For 12 point defects in crystals that contain palladium, we compute the defect formation energy and maximum shift of a host atom with r2SCAN, using the unnamed plane-wave code, and collect the results in the table below.

| crystal | crystal structure | defect | defect formation energy (eV) | max. shift of a host atom (Å) |
|---|---|---|---|---|
| Cd3Pd | Cu3Au type | Pd interstitial, cell of 33 atoms | 1.3 | 1.19 |
| Pd | fcc | Pd interstitial, cell of 28 atoms | 6.1 | 0.37 |
| LaScPd6 | P4/mmm | La vacancy, cell of 31 atoms | 4.8 | 0.18 |
| TlPd3 | I4/mmm | Tl-on-Pd antisite (site 3 of 3), cell of 32 atoms | 1.5 | 0.15 |
| CaNbPd6 | P4/mmm | Pd vacancy (next to 4 Nb and 8 Pd), cell of 31 atoms | 1.9 | 0.10 |
| K2PdC2 | P-3m1 | Pd vacancy, cell of 29 atoms | 1.6 | 0.10 |
| Pd2Pt | P-3m1 | Pt vacancy, cell of 23 atoms | 1.0 | 0.09 |
| Th3HfPd12 | P-3m1 | H interstitial, cell of 33 atoms | 0.6 | 0.08 |
| BaPd2As2 | P4/mmm | Pd vacancy, cell of 29 atoms | 0.8 | 0.06 |
| NiCuPd4Sn2 | Pmmm | Pd-on-Sn antisite, cell of 32 atoms | 0.8 | 0.06 |
| LiPd2Ge | Heusler | Li-on-Pd antisite, cell of 32 atoms | 0.1 | 0.04 |
| Pd5GeSn | P4/mmm | Pd vacancy (12-fold site), cell of 27 atoms | 1.2 | 0.04 |

The defect formation energy ranges from 0.1 eV for the Li-on-Pd antisite in LiPd2Ge up to 6.1 eV for the Pd interstitial in Pd. As a rule, the table shows a higher defect formation energy for crystals whose maximum shift of a host atom is larger. The H interstitial in Th3HfPd12 does not follow this trend. Its maximum shift of a host atom is larger than that of the Pd vacancy in Pd5GeSn (0.08 Å against 0.04 Å), but its defect formation energy is lower (0.6 eV against 1.2 eV).